Calculated values of band gap, surface energy and net spin moment per atom for 10 films that contain oxygen are collected in the table. The calculations used r2SCAN in the unnamed plane-wave code.

| crystal | crystal structure | film | band gap (eV) | surface energy (J/m²) | net moment per atom (μB) |
|---|---|---|---|---|---|
| Mn2As2O7(110) | C2/m | 5.2 Å | 2.09 | 0.612 | 0.91 |
| TiCoO3(0001) | R-3 | 14.0 Å | 1.07 | 0.952 | 0.60 |
| Ba2FeBiO6(110) | Fm-3m | 8.7 Å | 0.99 | 0.754 | 0.37 |
| Sr2Fe2Se2OF2(100) | I4/mmm | 4.0 Å | 0.34 | 0.656 | 0.89 |
| VO2(110) | rutile | 9.6 Å | 0.00 | 0.561 | 0.33 |
| Sr2CoCu2S2O2(100) | I4/mmm | 3.8 Å | 0.00 | 0.742 | 0.31 |
| Sr2CrO4(001) | I4/mmm | 18.8 Å | 0.00 | 0.705 | 0.29 |
| TiRuO4(010) | Cmmm | 13.2 Å | 0.00 | 0.678 | 0.33 |
| Sr2VO4(001) | I4/mmm | 18.8 Å | 0.00 | 0.728 | 0.14 |
| CaVO3(100) | Pnma | 10.6 Å | 0.00 | 0.945 | 0.20 |

In most cases, the net spin moment per atom is larger where the band gap is larger. Against the trend, the net spin moment per atom of TiCoO3(0001) (0.60 μB) is smaller than that of Sr2Fe2Se2OF2(100) (0.89 μB), even though the band gap of TiCoO3(0001) is larger, 1.07 eV against 0.34 eV.